## Calculated maximum zone-centre phonon frequency without LO shift and formation energy of crystals of space group P4/mmm

For 16 crystals of space group P4/mmm, the table gives the maximum zone-centre phonon frequency without LO shift and formation energy. These are calculated values, obtained with PBE in VASP.

| crystal | max. phonon at Γ, no LO shift (cm⁻¹) | formation energy (eV/atom) |
|---|---|---|
| Au2BrCl | 182.1 | 0.3555 |
| Ni2CN | 228.5 | 0.8430 |
| NaScPd2 | 228.8 | -0.5651 |
| Ga2Ru | 266.6 | -0.2942 |
| ScHfRu2 | 279.3 | -0.6961 |
| Al3Cu | 283.2 | -0.1013 |
| TiAl2Cu | 286.0 | -0.3298 |
| FeGe2 | 289.2 | -0.0338 |
| Tl2PdCl4 | 307.3 | -0.8630 |
| LiHgO | 363.5 | -0.8702 |
| TiTaAl5Co | 364.0 | -0.2407 |
| ZrHfCN | 529.5 | -1.4053 |
| HfCrN2 | 540.5 | -1.1118 |
| TiCrCN | 578.8 | -0.6861 |
| Ba2InAgO4 | 628.4 | -1.8463 |
| Ba3ZrSn2O9 | 682.7 | -2.5795 |

The highest formation energy in the table belongs to Ni2CN, at 0.8430 eV/atom. At the other end, Ba3ZrSn2O9 has the lowest formation energy, at -2.5795 eV/atom. There is a general tendency for a higher maximum zone-centre phonon frequency without LO shift to go with a lower formation energy. Do not expect it to hold for every pair. There are exceptions, FeGe2 among them. Its maximum zone-centre phonon frequency without LO shift (289.2 cm⁻¹) is higher than that of NaScPd2 (228.8 cm⁻¹), while its formation energy (-0.0338 eV/atom) is higher than that of NaScPd2 (-0.5651 eV/atom). If you separate out the 3 crystals that contain oxygen, their mean formation energy comes to -1.7653 eV/atom. The remaining crystals have a mean of -0.3945 eV/atom.